**Crystals of four elements compared by effective electron mass and band gap**

The values below are calculated with PBE in VASP 6.6.1 and cover the effective electron mass and band gap of 11 crystals of four elements. Unlike the other columns, the mean atomic mass comes directly from the formula rather than from the calculations.

| crystal | structure | electron mass (mₑ) | band gap (eV) | mean atomic mass (u) |
|---|---|---|---|---|
| Ag6TeSBr2 | C2 | 0.105 | 0.423 | 97 |
| Sc3AlInN5 | Cmcm | 0.286 | 0.511 | 35 |
| NaCaIn3P4 | P-43m | 0.070 | 0.514 | 59 |
| AlInAg2Te4 | I-4 | 0.064 | 0.521 | 108 |
| Tl2Cd2I3Cl3 | P-4m2 | 0.400 | 0.757 | 112 |
| Ta2NbBiO10 | Amm2 | 1.083 | 1.118 | 59 |
| ScInCu2O4 | P-31m | 0.623 | 1.184 | 44 |
| In8TeSeS6 | Cm | 0.444 | 1.236 | 82 |
| TaNbH2O6 | R-3 | 0.557 | 2.093 | 37 |
| Mg3In2SiO8 | Cm | 0.304 | 2.240 | 33 |
| YNbCd2O6 | Cc | 0.630 | 2.607 | 50 |

YNbCd2O6 has the largest band gap in the table (2.607 eV), and Ag6TeSBr2 has the smallest band gap (0.423 eV). The band gap and the effective electron mass follow a common tendency, with a larger band gap generally going with a larger effective electron mass. Compared with Ta2NbBiO10, Mg3In2SiO8 has a larger band gap (2.240 eV against 1.118 eV) but a smaller effective electron mass (0.304 mₑ against 1.083 mₑ), contrary to the trend. The mean band gap is 1.848 eV among the 5 crystals that contain oxygen and 0.660 eV among the others.